Below you will find 14 crystals that contain titanium. Their volume per atom, Debye temperature, density and shear modulus were calculated with PET-MAD-S 1.6, and UPET was the program used.

```
crystal,volume per atom (Å³),elastic Debye temperature (K),density (g/cm³),shear modulus (GPa)
TiWO5 (Cc),11.379,456.47,6.5,63
TiTa2CN2 (P-6m2),10.602,565.72,11.7,167
TiTaVWC2 (Pm),12.436,449.24,10.9,106
Hf2TiNbC4 (C2/m),11.548,620.12,9.8,178
Ti3Al2W (P4/mmm),16.076,390.04,6.6,58
ZrTiSi2Ge2 (C2),16.259,473.27,5.8,77
TiAlMo2C2 (P6_3/mmc),12.209,578.67,6.6,107
Ti3MoN2 (Imm2),12.284,595.05,6.0,104
Ti2AlAg (P3m1),16.915,246.07,5.7,20
ZrTiSi2 (Cmmm),16.291,376.77,5.0,41
HfTiW2O8 (Cmmm),11.331,500.60,8.8,100
Ti8Si7Ge (Fmmm),14.690,454.10,4.6,51
Hf4TiN5 (I4/mmm),11.293,483.71,12.2,132
TiWGe2 (P4mm),15.531,393.29,10.1,89
```

One trend stands out: when the shear modulus is higher, the Debye temperature is in most cases higher too. Looking closely, TiTaVWC2 and ZrTiSi2Ge2 do not fit the pattern. The shear modulus is 106 GPa for TiTaVWC2 and 77 GPa for ZrTiSi2Ge2, while the Debye temperature is 449.24 K for TiTaVWC2 and 473.27 K for ZrTiSi2Ge2, so the Debye temperature of TiTaVWC2 is lower. If we average separately, the 4 crystals that contain carbon reach a mean Debye temperature of 553.44 K, and the rest reach 436.94 K. Among these crystals, Hf2TiNbC4 has the highest Debye temperature (620.12 K). The lowest value, 246.07 K, is found for Ti2AlAg. Whether all of these crystals can be made is not something these calculations show. Some of them exist only on paper.